This table gives calculated mean nearest-neighbour distances for 11 crystals of space group Pmm2. The method is r2SCAN, and the program is GPAW. No calculation enters the mean atomic mass, which is fixed by the formula of each crystal. A calculated result does not mean that the crystal can be made. Some of these crystals are so far only on paper.

| crystal | mean nearest-neighbour distance (Å) | mean atomic mass (u) |
|---|---|---|
| BaHf2SnO6 | 2.1595 | 70.9 |
| CoNiSiGe | 2.3524 | 54.6 |
| NiPdSiGe | 2.3739 | 66.5 |
| Al2Ga2SbAs3 | 2.4838 | 67.5 |
| TiTaW2Si4 | 2.5604 | 88.6 |
| ScAgTeS | 2.5748 | 78.1 |
| HfTiW2Si4 | 2.5786 | 88.3 |
| GaIn3SbAs3 | 2.6142 | 95.1 |
| CoPtW2 | 2.6840 | 155.4 |
| PtRh2Mo | 2.6884 | 124.2 |
| TaPtIrW | 2.7619 | 188.0 |

Of all entries, TaPtIrW shows the largest mean nearest-neighbour distance and BaHf2SnO6 the smallest mean nearest-neighbour distance. The mean atomic mass and the mean nearest-neighbour distance tend to rise together: a higher mean atomic mass usually comes with a larger mean nearest-neighbour distance. Compare BaHf2SnO6 with NiPdSiGe: a higher mean atomic mass for BaHf2SnO6 (70.9 u against 66.5 u) comes with a smaller mean nearest-neighbour distance (2.1595 Å against 2.3739 Å).